## Calculated band gap and electron affinity for films with (110) faces

Listed here are 9 films with (110) faces, each with its band gap and electron affinity as calculated in GPAW at the revPBE level. Before these calculations, all structures were relaxed with PBE.

| crystal | crystal structure | film | band gap (eV) | electron affinity (eV) |
|---|---|---|---|---|
| SrCO3(110) | Pnma | 11.2 Å | 3.47 | 1.97 |
| CdTe(110) | zinc blende | 4.7 Å | 2.23 | 3.04 |
| GaP(110) | zinc blende | 3.9 Å | 1.99 | 3.58 |
| CuBr(110) | zinc blende | 8.1 Å | 1.63 | 2.84 |
| GaCuS2(110) | I-42d | 7.6 Å | 1.39 | 3.85 |
| CdSe(110) | zinc blende | 11.0 Å | 1.28 | 4.32 |
| GaSb(110) | zinc blende | 13.2 Å | 0.51 | 3.76 |
| Ga2SbP(110) | – | 9 Å, P at the surface | 0.42 | 4.32 |
| TiPtSi(110) | half-Heusler | 10.4 Å | 0.16 | 3.90 |

The band gap and the electron affinity broadly move in opposite directions here, with a larger band gap typically paired with a smaller electron affinity. One exception to this is CdSe(110), which has a larger band gap than TiPtSi(110) (1.28 eV against 0.16 eV), yet its electron affinity of 4.32 eV is larger than the 3.90 eV of TiPtSi(110). Splitting the table helps here: the 4 crystals that contain gallium reach a mean electron affinity of 3.88 eV, and the remaining ones 3.21 eV.